The following table contains calculated values of the density and volume per atom for 10 crystals of two elements. The calculations were carried out in VASP with PBE. The mean atomic mass is determined by the formula alone and does not come from the calculations.

```
crystal           density (g/cm³)  mean atomic mass (u)  volume per atom (Å³)
Be3H2 (R-3m)                 1.53                     6                   6.3
GaN (CsCl type)              6.74                    42                  10.3
Ru3B (Pm-3n)                10.44                    79                  12.5
Li2O (P6_3/mmc)              1.32                    10                  12.5
LiW (P6_3mc)                12.42                    95                  12.8
Ti2Se3 (R-3m)                5.57                    67                  19.8
BaF2 (fluorite)              4.71                    58                  20.6
SiSe2 (fluorite)             4.78                    62                  21.5
ReP2 (I4/mmm)                6.08                    83                  22.6
SiSn7 (P-43m)                5.18                   107                  34.4
```

The smallest volume per atom is obtained for Be3H2, with 6.3 Å³, and the largest for SiSn7, with 34.4 Å³. As a rule, the crystals with the higher mean atomic mass are also those with the larger volume per atom. Ru3B and BaF2 run against this tendency. Although Ru3B has the higher mean atomic mass (79 u, compared with 58 u for BaF2), its volume per atom of 12.5 Å³ is smaller than the 20.6 Å³ of BaF2.